Calculated band gap and effective hole mass of crystals that contain zinc

For 12 crystals that contain zinc, the band gap and effective hole mass were calculated with r2SCAN using GPAW, and the results are given below. No calculation is required for the mean atomic mass, which is fixed by the formula.

| crystal | mean atomic mass (u) | band gap (eV) | hole mass (mₑ) |
|---|---|---|---|
| Zn2HgTe3 (P3m1) | 119.02 | 0.7 | 0.166 |
| ZnCdHgSe3 (Cm) | 102.55 | 0.6 | 0.157 |
| ZnCd2HgSe4 (P3m1) | 100.83 | 0.6 | 0.194 |
| ZnSe (wurtzite) | 72.18 | 2.0 | 0.332 |
| Zn5CdSe4S2 (R3) | 68.28 | 1.8 | 0.363 |
| CdZnS2 (Ima2) | 60.48 | 1.9 | 0.414 |
| ZnAg2GeS4 (I-42m) | 60.25 | 1.0 | 0.396 |
| Zn3WN4 (Pmn2_1) | 54.50 | 3.0 | 1.335 |
| Mg3ZnSeS3 (Pm) | 39.18 | 3.3 | 0.566 |
| ZnCdSiO4 (Imma) | 38.55 | 2.3 | 1.052 |
| Mg2ZnO3 (P-3m1) | 27.00 | 3.9 | 1.110 |
| Mg5ZnO6 (P31m) | 23.57 | 3.7 | 1.351 |

Crystals with a larger band gap tend to have a larger effective hole mass as well. Against this tendency, the effective hole mass of ZnSe (0.332 mₑ) is smaller than that of ZnAg2GeS4 (0.396 mₑ), even though the band gap of ZnSe (2.0 eV) is larger than that of ZnAg2GeS4 (1.0 eV). A mean band gap of 3.6 eV is obtained for the 3 crystals that contain magnesium, compared with 1.5 eV for the others.